We calculated the volume per atom and transverse speed of sound of 11 crystals that contain arsenic with PET-MAD-S 1.6, running the calculations in UPET. The table gathers the results.

<table>
<tr><th>crystal</th><th>structure</th><th>volume per atom (Å³)</th><th>transverse speed of sound (km/s)</th></tr>
<tr><td>CsSnAs</td><td>P6_3mc</td><td>36.1</td><td>1.696</td></tr>
<tr><td>AlIn4Sb2As3</td><td>Cm</td><td>29.6</td><td>2.180</td></tr>
<tr><td>LiBeAs</td><td>P6_3/mmc</td><td>15.8</td><td>3.371</td></tr>
<tr><td>Al5As3P2</td><td>R3m</td><td>21.9</td><td>3.646</td></tr>
<tr><td>AlGaIn2SbAs3</td><td>Pmm2</td><td>27.0</td><td>2.408</td></tr>
<tr><td>Al2InAsP2</td><td>Cm</td><td>22.9</td><td>3.223</td></tr>
<tr><td>Al2GaInSbAs3</td><td>P1</td><td>25.7</td><td>2.625</td></tr>
<tr><td>In3SbAsN</td><td>Cm</td><td>25.2</td><td>2.058</td></tr>
<tr><td>Al6As5P</td><td>Cm</td><td>22.5</td><td>3.432</td></tr>
<tr><td>NbMoAs4</td><td>Cm</td><td>17.8</td><td>3.240</td></tr>
<tr><td>GaInAs2</td><td>P-4m2</td><td>25.6</td><td>2.420</td></tr>
</table>

- Start by finding the ends of the range. Al5As3P2 has the highest transverse speed of sound in the table, 3.646 km/s, and CsSnAs has the lowest transverse speed of sound, 1.696 km/s.
- As a rough rule, crystals with a higher transverse speed of sound tend to have a smaller volume per atom.
- Al5As3P2 and LiBeAs run against this tendency. Al5As3P2 has the higher transverse speed of sound of the two (3.646 km/s and 3.371 km/s), while its volume per atom is larger (21.9 Å³ and 15.8 Å³).
- A second case worth looking at involves AlGaIn2SbAs3 and In3SbAsN. Here AlGaIn2SbAs3 has the higher transverse speed of sound, with 2.408 km/s against 2.058 km/s for In3SbAsN. Its volume per atom, however, is larger, at 27.0 Å³ compared with 25.2 Å³ for In3SbAsN.
- The 3 crystals that contain phosphorus have a mean transverse speed of sound of 3.434 km/s. For the others the mean is 2.500 km/s.